## Calculated maximum zone-centre phonon frequency without LO shift and density of crystals that contain lead

This table covers 15 crystals that contain lead. The maximum zone-centre phonon frequency without LO shift and density shown for each were calculated with PET-MAD-S 1.6, with UPET 0.3.1 as the code.

```
crystal       structure  max. phonon at Γ, no LO shift (cm⁻¹)  density (g/cm³)
SnPbBiAs            R3m                                166.14            6.815
CdHgPb3Se5         Imm2                                172.92            6.248
SrPbCl4            R-3m                                184.40            4.227
ZnPb3Te3Se          R3m                                184.65            6.037
Ca2Si3Pb3         P-4m2                                212.49            6.769
GaPd3Pb2           R-3m                                216.41           11.738
Mg2Pb         CdI2 type                                248.64            5.653
Zn2Pb2SbAsP2         P1                                325.97            6.282
Si7Pb9               Cm                                399.92            6.812
MgPbF4           Pmn2_1                                492.04            6.556
SiPbP2             P3m1                                505.82            4.450
ZrPb3F10           Pmmm                                511.66            7.649
MgPb2F6           P-3m1                                534.23            6.763
Ta5Ge3PbC3         P3m1                                662.36           10.495
Si2Ge3PbN8           C2                                950.34            6.093
```

The maximum zone-centre phonon frequency without LO shift does not follow the density in any obvious way here. For the density, the range runs from 4.227 g/cm³ for SrPbCl4 up to 11.738 g/cm³ for GaPd3Pb2. With densities of 6.769 g/cm³ and 6.763 g/cm³, Ca2Si3Pb3 and MgPb2F6 are almost level, but the maximum zone-centre phonon frequency without LO shift separates them clearly: 212.49 cm⁻¹ against 534.23 cm⁻¹.